Computed maximum gap near the Fermi level and change in volume per atom for point defects in crystals that contain tantalum

This table covers 17 point defects in crystals that contain tantalum. It shows the maximum gap near the Fermi level and change in volume per atom of each. The values were computed with r2SCAN, using VASP.

| crystal | crystal structure | defect | max. gap near the Fermi level (eV) | change in volume (%) |
|---|---|---|---|---|
| Y2TaNbO8 | C2 | 6.25% P | 1.2 | 7.156 |
| LuYTa2O8 | P2 | Hf-doped, cell of 24 atoms | 4.3 | 0.015 |
| ScTaO4 | Pc | 6.25% N | 1.7 | 0.406 |
| TaVO5 | P4/nmm | Sn-doped, cell of 28 atoms | 2.4 | 1.952 |
| Ta2O5 | C2/m | 12.5% Sn | 2.4 | 7.242 |
| TaCuS3 | Pnma | Nb-doped, cell of 40 atoms | 0.6 | −0.059 |
| RbLiTa2O6 | Pmm2 | 16.7% F | 2.5 | 2.952 |
| TaNO | P2_1/c | P-doped, cell of 24 atoms | 0.7 | 2.873 |
| La2TaNbO8 | P2 | Y-doped, cell of 24 atoms | 4.0 | −2.738 |
| K2TaSbO6 | P4/mmm | 8.33% N | 0.5 | 1.286 |
| Ta2NbSbO10 | Cm | 10% N | 1.3 | −1.104 |
| LaTaO4 | Cmc2_1 | 6.25% P | 1.5 | 3.917 |
| K2TaNbO6 | Fm-3m | Ca-doped, cell of 40 atoms | 2.4 | −0.125 |
| Ba2TaGaO6 | Fm-3m | In-doped, cell of 40 atoms | 2.5 | −0.905 |
| SrTa2O6 | P4/mmm | Hf-doped, cell of 36 atoms | 2.7 | 1.243 |
| TaCu3S4 | P-43m | 12.5% As | 1.8 | 0.943 |
| ScTaSi2O8 | I-4m2 | Ga-doped, cell of 36 atoms | 3.8 | 1.989 |

There is no clear trend of the maximum gap near the Fermi level with the change in volume per atom in this table. The largest maximum gap near the Fermi level belongs to Hf-doped LuYTa2O8, with 4.3 eV. The smallest belongs to K2TaSbO6 with 8.33% N, with 0.5 eV.